# Table of mean nearest-neighbour distance and minimum direct gap for films that contain hafnium

Calculations with PBE in the unnamed plane-wave code provided the mean nearest-neighbour distance and minimum direct gap of the 15 films that contain hafnium in the table.

| crystal | crystal structure | film | mean nearest-neighbour distance (Å) | minimum direct gap (eV) |
|---|---|---|---|---|
| HfNbO4(010) | Pmmn | 7.2 Å | 2.0101 | 0.153 |
| HfPtSe2S2(110) | Imm2 | 5.3 Å | 2.4226 | 0.326 |
| HfWO4(100) | P-1 | 5.0 Å | 1.9905 | 0.391 |
| HfSi2O6(001) | – | 8 Å, Hf at the surface | 1.7761 | 0.981 |
| HfGeO4(100) | Cmmm | 13.2 Å | 1.9239 | 1.097 |
| HfSe2(001) | P2_1/c | 6.6 Å | 2.5468 | 1.380 |
| HfSnO4(010) | Cmmm | 13.8 Å | 2.0358 | 1.796 |
| Sr2HfSnO6(100) | I4/m | 8.7 Å | 2.1233 | 2.466 |
| HfTiO4(100) | C2/m | 10.3 Å | 1.9467 | 2.614 |
| Zr3HfO8(010) | Immm | 10.4 Å | 2.0348 | 2.686 |
| ZrHfO4(100) | P2_1 | 10.2 Å | 2.0446 | 3.515 |
| Sr2ZrHfO6(100) | I4/m | 5.8 Å | 2.0988 | 3.706 |
| KLaHf2O6(100) | Imm2 | 11.7 Å | 2.1361 | 3.769 |
| HfO2(100) | Pca2_1 | 10.6 Å | 2.0160 | 4.135 |
| HfSiO4(110) | I4_1/amd | 11.7 Å | 1.7259 | 4.497 |

Sorting the crystals by minimum direct gap does not produce any clear ordering in mean nearest-neighbour distance. HfSiO4(110) has the largest minimum direct gap of all entries, 4.497 eV, while HfNbO4(010) has the smallest minimum direct gap, 0.153 eV.